Using Quantum ESPRESSO at the PBEsol level, the electron affinity, mean nearest-neighbour distance and minimum direct gap were obtained for 9 sheets that contain oxygen. They are listed below.

| crystal | form | electron affinity (eV) | mean nearest-neighbour distance (Å) | minimum direct gap (eV) |
|---|---|---|---|---|
| WMoO4 | single layer | 5.318 | 2.0226 | 1.78 |
| Na2O | single layer | 1.494 | 2.2850 | 1.05 |
| Tl2O | parallel, Tl over O | 4.121 | 2.5178 | 0.86 |
| LiIO4 | single layer | 5.925 | 1.8273 | 2.96 |
| HfSnO3 | single layer | 2.033 | 2.0956 | 3.83 |
| LiBrO4 | single layer | 4.923 | 1.7089 | 3.55 |
| TiGeO3 | single layer | 3.956 | 1.9188 | 2.06 |
| K2O | single layer | 1.076 | 2.6040 | 0.86 |
| NiPtO4 | single layer | 6.688 | 1.9038 | 0.58 |

The mean nearest-neighbour distance ranges from 1.7089 Å for LiBrO4 to 2.6040 Å for K2O. On the whole, the electron affinity is smaller where the mean nearest-neighbour distance is larger.

Tl2O and HfSnO3 go against this: Tl2O has the larger mean nearest-neighbour distance (2.5178 Å against 2.0956 Å), yet its electron affinity is larger (4.121 eV against 2.033 eV). TiGeO3 (1.9188 Å) and NiPtO4 (1.9038 Å) are close in mean nearest-neighbour distance. Their electron affinities, 3.956 eV and 6.688 eV, are not.